Calculated density, band gap and formation energy for crystals that contain oxygen

For 8 crystals that contain oxygen, the density, band gap and formation energy were calculated with r2SCAN using the unnamed plane-wave code, and the results are given below.

| crystal | density (g/cm³) | band gap (eV) | formation energy (eV/atom) |
|---|---|---|---|
| ZnCu5O6 (Amm2) | 6.2 | 0.0 | −0.73 |
| Ba2SnPbO6 (I4/m) | 7.8 | 0.6 | −2.18 |
| HfMoO5 (Pmc2_1) | 5.0 | 0.9 | −2.56 |
| W3MoO12 (P4) | 6.4 | 1.1 | −2.24 |
| GeSnO4 (Immm) | 6.6 | 1.9 | −1.79 |
| Mg4HfSnO8 (C2/m) | 5.3 | 3.8 | −2.87 |
| Ac4Br3ClO4 (I4mm) | 7.5 | 4.8 | −3.40 |
| SiO2 (P4_32_12) | 2.3 | 6.3 | −3.01 |

- At 6.3 eV, SiO2 showed the largest band gap of the table. ZnCu5O6 showed the smallest band gap, at 0.0 eV.
- As a tendency, the formation energy was lower for crystals with a larger band gap.
- One exception was GeSnO4: its band gap was larger than that of HfMoO5 (1.9 eV against 0.9 eV), yet its formation energy was higher (−1.79 eV/atom against −2.56 eV/atom).